We calculated the formation energy, density and mean nearest-neighbour distance of 10 crystals that contain titanium with SevenNet-0, running the calculations in SevenNet 0.13.0. The table gathers the results.

```
crystal     structure  formation energy (eV/atom)  density (g/cm³)  mean nearest-neighbour distance (Å)
Ti2Ta2PN3      I4/mmm                      -1.094            9.528                                 2.19
Ba2TiTaO6       Fm-3m                      -3.069            7.257                                 2.21
CaTiSnPbO6      F-43m                      -2.238            6.532                                 2.15
TiZn2        P6_3/mmc                      -0.213            6.496                                 2.62
Ti3Sn        P6_3/mmc                      -0.352            6.039                                 2.91
HfTi3O8         P-4m2                      -3.077            5.981                                 1.95
ZrTiSe4          P2_1                      -1.092            5.591                                 2.62
Ti2N           rutile                      -1.405            4.882                                 2.08
BaCaZrTiO6       P4mm                      -3.152            4.760                                 2.09
TiSi2            Fddd                      -0.601            4.047                                 2.56
```

Sort the rows by mean nearest-neighbour distance and the formation energy mostly climbs along with it, so a larger mean nearest-neighbour distance usually means a higher formation energy. Ba2TiTaO6 and Ti2N run against this tendency. Ba2TiTaO6 has the larger mean nearest-neighbour distance of the two (2.21 Å and 2.08 Å), while its formation energy is lower (-3.069 eV/atom and -1.405 eV/atom). Scanning the formation energy column, you will find the largest value for TiZn2, at -0.213 eV/atom, and the smallest for BaCaZrTiO6, at -3.152 eV/atom. Averaged over the 4 crystals that contain oxygen, the formation energy is -2.884 eV/atom, compared with -0.793 eV/atom for the remaining crystals. Ti2N and BaCaZrTiO6 have nearly the same mean nearest-neighbour distance, 2.08 Å and 2.09 Å, but clearly different formation energy: -1.405 eV/atom against -3.152 eV/atom.